The table below lists the maximum gap near the Fermi level and maximum atomic spin moment of 7 germanium vacancies, as calculated with r2SCAN in VASP. All structures entered the calculations in the form obtained from an earlier relaxation with PBE.

| crystal | crystal structure | defect | max. gap near the Fermi level (eV) | max. spin moment of an atom (μB) |
|---|---|---|---|---|
| Li2GeTeO6 | R3 | Ge vacancy, cell of 39 atoms | 1.66 | 0.5 |
| GeO2 | P3_121 | Ge vacancy, cell of 26 atoms | 1.07 | 0.8 |
| Si3Ge3N8 | Pm | Ge vacancy (site 3 of 3), cell of 27 atoms | 1.92 | 0.6 |
| SiGeO4 | P2/c | Ge vacancy, cell of 23 atoms | 2.76 | 0.5 |
| SiGeN2O | Cm | Ge vacancy, cell of 29 atoms | 2.36 | 0.7 |
| MgZnSiGeO6 | R3 | Ge vacancy, cell of 39 atoms | 2.98 | 0.5 |
| SiGe5N8 | Pm | Ge vacancy (site 2 of 5), cell of 27 atoms | 1.23 | 0.8 |

A general tendency may be observed here: the larger the maximum atomic spin moment, the smaller, as a rule, the maximum gap near the Fermi level. Consider, as a counterexample, the Ge vacancy in SiGeN2O and the Ge vacancy in Li2GeTeO6. The maximum atomic spin moment is 0.7 μB for the Ge vacancy in SiGeN2O and 0.5 μB for the Ge vacancy in Li2GeTeO6, whereas the maximum gap near the Fermi level is 2.36 eV and 1.66 eV, so the maximum gap near the Fermi level of the Ge vacancy in SiGeN2O is larger despite its larger maximum atomic spin moment.